For each of 14 bismuth-doped crystals, the table shows the change in volume per atom, substitution energy and distance to the site's neighbours. These are calculated values (PET-OMat-S, UPET).

| crystal | crystal structure | defect | change in volume (%) | substitution energy (eV) | mean distance to neighbours (Å) |
|---|---|---|---|---|---|
| Sn3Pb3Se5S | P3m1 | Bi-doped, cell of 48 atoms | 0.5 | 0.4 | 2.9604 |
| CdHg2Te3 | P3m1 | Bi-doped, cell of 24 atoms | 0.6 | 1.1 | 2.8622 |
| Ta2NbN3 | P-6 | Bi-doped, cell of 36 atoms | 1.8 | 5.3 | 2.2846 |
| Cu2Sb | P4/nmm | Bi-doped, cell of 24 atoms | 1.1 | 0.4 | 2.8508 |
| CdPb3Se4 | R-3m | Bi-doped, cell of 32 atoms | 0.0 | 0.6 | 3.0124 |
| Ge3N4 | P6_3/m | Bi-doped, cell of 28 atoms | 4.1 | 4.4 | 2.1541 |
| ZnCdSnO4 | Pmma | Bi-doped, cell of 28 atoms | 2.1 | 2.2 | 2.2810 |
| Cu2GeS3 | Imm2 | Bi-doped, cell of 30 atoms | 2.5 | 0.6 | 2.6814 |
| Ta6Ni16Si7 | Fm-3m | Bi-doped, cell of 29 atoms | 4.1 | 4.6 | 2.4586 |
| Si5Ge6Sn | P3m1 | Bi-doped, cell of 48 atoms | 0.7 | 0.8 | 2.7195 |
| MgZnCdO3 | P3m1 | Bi-doped, −1% biaxial strain in the (0001) plane, cell of 24 atoms | 4.7 | 6.0 | 2.2984 |
| SiSnC2 | R3m | Bi-doped, cell of 28 atoms | 1.2 | 1.8 | 2.2241 |
| Li2AgSb | Cmcm | Bi-doped, cell of 32 atoms | 0.6 | 0.4 | 3.0203 |
| Si2GeSn | P3m1 | Bi-doped, cell of 36 atoms | 2.0 | 1.2 | 2.8023 |

Of all entries, Bi-doped MgZnCdO3 has the largest change in volume per atom (4.7 %) and Bi-doped CdPb3Se4 the smallest change in volume per atom (0.0 %). The distance to the site's neighbours mostly goes down as the change in volume per atom goes up.

Bi-doped Cu2GeS3 and Bi-doped SiSnC2 go against this. Bi-doped Cu2GeS3 has the larger change in volume per atom (2.5 % against 1.2 %), yet its distance to the site's neighbours is larger (2.6814 Å against 2.2241 Å). Bi-doped Ta6Ni16Si7 and Bi-doped ZnCdSnO4 break the pattern too. With 4.1 %, Bi-doped Ta6Ni16Si7 has the larger change in volume per atom of the two, while Bi-doped ZnCdSnO4 has 2.1 %. Even so, Bi-doped Ta6Ni16Si7 has the larger distance to the site's neighbours: 2.4586 Å, compared with 2.2810 Å for Bi-doped ZnCdSnO4.

All defects here are neutral, and their energies assume atoms are exchanged with the pure elements.